## Crystals of four elements: mean nearest-neighbour distance, formation energy and band gap

Given: the mean nearest-neighbour distance, formation energy and band gap of 7 crystals of four elements, as calculated with r2SCAN in VASP 6.6.1.

```
crystal     structure  mean nearest-neighbour distance (Å)  formation energy (eV/atom)  band gap (eV)
La2YAlO6       P4/mmm                                2.112                      -3.431            2.3
Mg4TeSeS2          Cm                                2.512                      -1.423            2.6
NaAuBrCl          R3m                                2.627                      -0.946            0.3
AlGaIn2N4       P-4m2                                1.997                      -0.584            1.1
ThLaRu6B4      P6/mmm                                2.352                      -0.502            0.0
Cu3AgSb4S8         Pm                                2.354                      -0.306            0.9
GaInSbN          P3m1                                2.192                       0.030            0.0
```

Of these, GaInSbN has the highest formation energy (0.030 eV/atom) and La2YAlO6 the lowest formation energy (-3.431 eV/atom). Where the band gap is larger, the formation energy tends to be lower. The tendency does not hold for Mg4TeSeS2 against La2YAlO6. With a band gap of 2.6 eV against 2.3 eV, Mg4TeSeS2 still has a formation energy of -1.423 eV/atom, which is higher than the -3.431 eV/atom of La2YAlO6.